Calculated formation energy, mean nearest-neighbour distance and density for crystals of space group Pnma that contain silicon

This report covers 12 crystals of space group Pnma that contain silicon. Their formation energy, mean nearest-neighbour distance and density were obtained from MACE-MPA-0 calculations carried out with MACE. The mean atomic mass is included for reference and is simply worked out from the formula of each crystal.

| crystal | formation energy (eV/atom) | mean atomic mass (u) | mean nearest-neighbour distance (Å) | density (g/cm³) |
|---|---|---|---|---|
| ZnSiO3 | -2.14 | 28.29 | 1.85 | 5.47 |
| TiSi | -0.77 | 37.98 | 2.46 | 4.28 |
| ScCoSi | -0.84 | 43.99 | 2.44 | 5.02 |
| TiNiSi | -0.85 | 44.88 | 2.40 | 5.62 |
| PdSi | -0.55 | 67.25 | 2.46 | 7.59 |
| Ru2Si | -0.40 | 76.74 | 2.45 | 9.69 |
| TiTaSi | -0.59 | 85.63 | 2.58 | 8.82 |
| CoWSi | -0.44 | 90.29 | 2.33 | 12.21 |
| TiPtSi | -1.02 | 90.34 | 2.49 | 9.98 |
| ZrTaSi | -0.74 | 100.09 | 2.67 | 9.31 |
| HfSi | -0.83 | 103.29 | 2.56 | 10.08 |
| HfTaSi | -0.70 | 129.17 | 2.65 | 12.29 |

There is a tendency in the table: a higher mean atomic mass mostly comes with a higher density. Compare ZrTaSi with CoWSi. Although ZrTaSi has a higher mean atomic mass (100.09 u versus 90.29 u), its density is lower (9.31 g/cm³ versus 12.21 g/cm³). The lower density of ZrTaSi comes from the space its atoms fill. At 17.86 Å³ per atom, against 12.28 Å³ for CoWSi, this more than offsets their greater mass. The density spans the range from 4.28 g/cm³ for TiSi to 12.29 g/cm³ for HfTaSi. A clear example of a group trend is TiTaSi 8.82 g/cm³, ZrTaSi 9.31 g/cm³, HfTaSi 12.29 g/cm³: one element moves down its group, and with each step the density goes up.